Films that contain gallium: mean nearest-neighbour distance and surface energy

Below are 9 films that contain gallium with their mean nearest-neighbour distance and surface energy, each calculated with PET-OMat-S using UPET 0.3.1.

```
crystal           crystal structure    film  mean nearest-neighbour distance (Å)  surface energy (J/m²)
AlGaInSb3(11-20)               P3m1   8.9 Å                                 2.71                   0.41
GaFe2Co3(110)                P4/mmm   4.0 Å                                 2.37                   1.90
Al3Ga2Sb5(100)                 Imm2   6.5 Å                                 2.69                   0.52
TiGa(110)                    P4/mmm   9.8 Å                                 2.79                   1.38
Ga2InAs2P(100)                I-4m2   8.1 Å                                 2.46                   0.52
AlGaInAs3(010)                 Imm2   8.2 Å                                 2.51                   0.55
TiGa3(111)               Cu3Au type  11.4 Å                                 2.72                   0.53
AlGaSbP(11-20)                  R3m   8.3 Å                                 2.44                   0.50
Zr3Ga2(100)                  P4/mbm   7.4 Å                                 2.74                   1.90
```

Averaged over the 4 crystals that contain aluminium, the surface energy is 0.49 J/m². The remaining crystals average 1.25 J/m². Across these entries, surface energy and mean nearest-neighbour distance vary without a clear connection.